Calculations with HSE06 in the unnamed plane-wave code gave the density of states near the Fermi level and work function listed here. The table holds 8 films that contain tellurium. The crystal structures were relaxed beforehand with r2SCAN.

```
crystal         crystal structure    film  DOS within 0.2 eV of the Fermi level (states/eV per atom)  work function (eV)
Ag4TeSe5(110)                I4/m  12.3 Å                                                      0.419                5.10
Sc5GeTe4(100)                I4/m   9.1 Å                                                      0.459                3.17
Cu2GeTe3(010)                Imm2  18.8 Å                                                      0.067                4.80
In3SbTe2(100)                Immm   8.6 Å                                                      0.224                4.48
ScTe(11-20)             NiAs type   6.1 Å                                                      0.449                3.20
La2SbTe3(100)              P4/nmm   6.6 Å                                                      0.418                4.22
BaMo3Te3(0001)             P6_3/m  11.4 Å                                                      0.411                3.24
La2BiTe(110)             I4_1/amd   9.2 Å                                                      0.485                3.07
```

Crystals with a higher density of states near the Fermi level mostly have a smaller work function. Ag4TeSe5(110) and In3SbTe2(100) are one exception. The density of states near the Fermi level of Ag4TeSe5(110) is higher (0.419 states/eV per atom against 0.224 states/eV per atom). But its work function is larger (5.10 eV against 4.48 eV). Ag4TeSe5(110) has the largest work function, at 5.10 eV. La2BiTe(110) has the smallest, at 3.07 eV.